Computed density of states near the Fermi level and formation energy for crystals of space group C2/m

Calculated density of states near the Fermi level and formation energy (method LDA, code GPAW 26.7.0) are tabulated for 14 crystals of space group C2/m. Unlike the other columns, the mean atomic mass does not come from the calculations but from the formula.

```
crystal    DOS within 0.2 eV of the Fermi level (states/eV per atom)  formation energy (eV/atom)  mean atomic mass (u)
Fe2Ni3                                                           1.0                      -0.018                    58
AuSe                                                             0.2                      -0.039                   138
Zr5Te2Se2                                                        0.6                      -1.112                    97
CoGeTe2                                                          0.7                       0.009                    97
CdNiPt2                                                          1.0                      -0.121                   140
TiMo                                                             1.4                      -0.094                    72
NiCu4                                                            0.4                       0.003                    63
InNiPt2                                                          0.7                      -0.212                   141
Ta3Nb2                                                           1.3                      -0.005                   146
Be3Cu                                                            0.2                      -0.069                    23
NbW2Mo3                                                          0.5                      -0.058                   125
NbAl6Co                                                          0.4                      -0.272                    39
Ni3Sn4                                                           0.4                      -0.305                    93
Ni2PdPtO4                                                        0.7                      -0.926                    60
```

No systematic dependence of the mean atomic mass on the formation energy is apparent. CoGeTe2 has the highest formation energy in the table (0.009 eV/atom), and Zr5Te2Se2 has the lowest formation energy (-1.112 eV/atom).